This table holds calculated values of the minimum direct gaps for 11 crystals of space group C2/m. The calculations were done in VASP at the mBJ level. All structures had first been relaxed with PBE, and the calculations were then done on those structures. The mean atomic mass is simply worked out from the formula, so it is not a result of the calculations.

| crystal | mean atomic mass (u) | minimum direct gap (eV) |
|---|---|---|
| ScBN2 | 21 | 1.003 |
| Ti3SiO8 | 25 | 2.541 |
| ScAlN2 | 25 | 2.261 |
| V2Zn2O7 | 31 | 3.130 |
| Y2Si2O7 | 31 | 6.861 |
| KPS3 | 33 | 2.887 |
| ScGaN2 | 36 | 2.869 |
| Ga2O3 | 37 | 4.241 |
| AlInCu2O4 | 42 | 1.256 |
| ScInN2 | 47 | 2.972 |
| AgPS3 | 47 | 2.246 |

Knowing the minimum direct gap of a crystal here tells us little about its mean atomic mass.